# Poisson's ratio, transverse speed of sound and minimum optical phonon frequency across crystals of three elements

Here we have 14 crystals of three elements, and for each one the table lists the Poisson's ratio, transverse speed of sound and minimum optical phonon frequency, all calculated with PET-MAD-S 1.6 in UPET.

```
crystal   structure  Poisson's ratio  transverse speed of sound (km/s)  min. optical phonon at Γ (cm⁻¹)
AlB4N5          R3m           0.1925                               8.4                              175
NbVN2          Pmm2           0.1774                               5.5                              259
Ti2NbN3        Immm           0.2885                               4.5                               75
TiNbGe4        F222           0.1995                               3.5                               98
Ta2NbC3        Immm           0.2627                               3.4                               60
Ta3Nb2C5       C2/m           0.2752                               3.3                               16
TaMoC2       P4/mmm           0.3133                               3.2                             -133
TaMoSi2        R-3m           0.3284                               2.7                               71
Ga3Sb2As       Imm2           0.2406                               2.5                               65
In3As2P        Imm2           0.3085                               2.2                               56
GaIn6Sb7        R3m           0.2888                               2.0                               22
Ba2SnS4        Ama2           0.2881                               2.0                               41
BaSrIn6       Fm-3m           0.2431                               1.8                              -38
LiInTe2        P3m1           0.3318                               1.4                               33
```

As a rough rule in this table, a higher transverse speed of sound goes along with a higher minimum optical phonon frequency, with some exceptions. Not every pair fits. With 3.2 km/s, TaMoC2 has a higher transverse speed of sound than Ba2SnS4 (2.0 km/s), and still its minimum optical phonon frequency of -133 cm⁻¹ is lower than that of Ba2SnS4, 41 cm⁻¹. Of all the crystals here, NbVN2 gives the highest minimum optical phonon frequency, 259 cm⁻¹, and TaMoC2 the lowest minimum optical phonon frequency, -133 cm⁻¹. A negative value in this phonon table is shorthand for an imaginary frequency. Once you have one of those, you know the structure wouldn't stay in this form.